### Density of states near the Fermi level, change in volume per atom and maximum atomic spin moment of point defects in crystals that contain nickel

Below are calculated values of the density of states near the Fermi level, change in volume per atom and maximum atomic spin moment for 12 point defects in crystals that contain nickel, obtained with PBEsol in the unnamed code.

```
crystal,crystal structure,defect,DOS within 0.4 eV of the Fermi level (states/eV per atom),change in volume (%),max. spin moment of an atom (μB)
Ni,hcp,2.78% Cu,1.609,0.3,0.69
MnNi4Pd2Pt,P4mm,"Ir-doped, cell of 32 atoms",1.371,-0.2,3.27
CoNiPd2,Pmm2,12.5% Fe,1.161,0.2,3.01
InNi3,Cu3Au type,"Ga-doped, cell of 32 atoms",1.118,-1.5,0.28
Fe2CoNi2,I4/mmm,"Al-doped, cell of 25 atoms",1.107,0.8,2.44
LaNi5,P6/mmm,"Mn-doped, cell of 36 atoms",1.062,0.5,2.86
Fe2Ni3Pt3,Pmm2,16.7% Pd,0.907,-0.3,3.04
MnFe2Ni6Pt3,Pmm2,16.7% Li,0.806,0.4,3.35
Ni4CuAuSn2,R-3m,25% Fe,0.733,1.1,2.07
Mn2CoNiP2,P2_1/m,12.5% Fe,0.611,-0.4,2.40
MnNi2Sb,Heusler,"Ge-doped, cell of 32 atoms",0.586,-1.5,3.46
Al2NiO4,spinel,"Cu-doped, cell of 28 atoms",0.423,0.1,1.56
```

Of all the crystals listed, Ge-doped MnNi2Sb has the largest maximum atomic spin moment (3.46 μB) and Ga-doped InNi3 the smallest (0.28 μB). Within this table, the maximum atomic spin moment and the density of states near the Fermi level show no clear relation to each other. Al-doped Fe2CoNi2 and Mn2CoNiP2 with 12.5% Fe differ little in maximum atomic spin moment, at 2.44 μB and 2.40 μB, but clearly in density of states near the Fermi level, at 1.107 states/eV per atom and 0.611 states/eV per atom.